# Table of density of states near the Fermi level and work function for films that contain cobalt

This table covers 7 films that contain cobalt. For each one it gives the density of states near the Fermi level and work function. We calculated these with LDA, using CP2K 2026.2. The crystal structures were relaxed with PBEsol before these calculations.

```
crystal       crystal structure   film  DOS within 0.2 eV of the Fermi level (states/eV per atom)  work function (eV)
FeCo(010)                  Cmmm  8.0 Å                                                      0.907                 4.7
Al2CoNi(110)             P4/mmm  6.0 Å                                                      0.679                 4.9
MnCo2Sb(110)            Heusler  4.2 Å                                                      1.309                 4.3
CoCu2(001)               I4/mmm  5.5 Å                                                      0.933                 5.1
TiCoSi(100)                Pnma  9.1 Å                                                      0.819                 4.9
Al4Co3(010)                  Cm  5.4 Å                                                      1.150                 4.2
LaCoSi(100)              P4/nmm  8.0 Å                                                      0.573                 3.2
```

In the table, the density of states near the Fermi level ranges from 0.573 states/eV per atom for LaCoSi(100) to 1.309 states/eV per atom for MnCo2Sb(110). So MnCo2Sb(110) has the highest density of states near the Fermi level and LaCoSi(100) the lowest density of states near the Fermi level. Looking at the density of states near the Fermi level and the work function together, we find no clear relation between them.